Calculated volume per atom and formation energy for crystals of two elements

What follows is a table of 10 crystals of two elements. The volume per atom and formation energy in it were calculated at the SevenNet-l3i5 level with SevenNet 0.13.0.

```
crystal,structure,volume per atom (Å³),formation energy (eV/atom)
SrCl2,fluorite,29.135,-2.5287
Ta2N,I4_1/amd,13.594,-0.8453
GaNi3,Cu3Au type,11.433,-0.3074
CoGe2,Cmce,14.695,-0.1800
MgIn3,I4/mmm,25.757,-0.0301
NiCu,R-3m,11.200,0.0149
Sr3Ca5,I4/mmm,46.941,0.0167
GaRu3,P6_3/mmc,14.103,0.0204
GaSb,I-4m2,24.156,0.0423
Zn3Sb2,Pn-3m,25.470,0.0971
```

Of all the entries, SrCl2 has the lowest formation energy (-2.5287 eV/atom), while Zn3Sb2 has the highest (0.0971 eV/atom). Sorting by formation energy doesn't put the volume per atom values in any recognisable order for this table.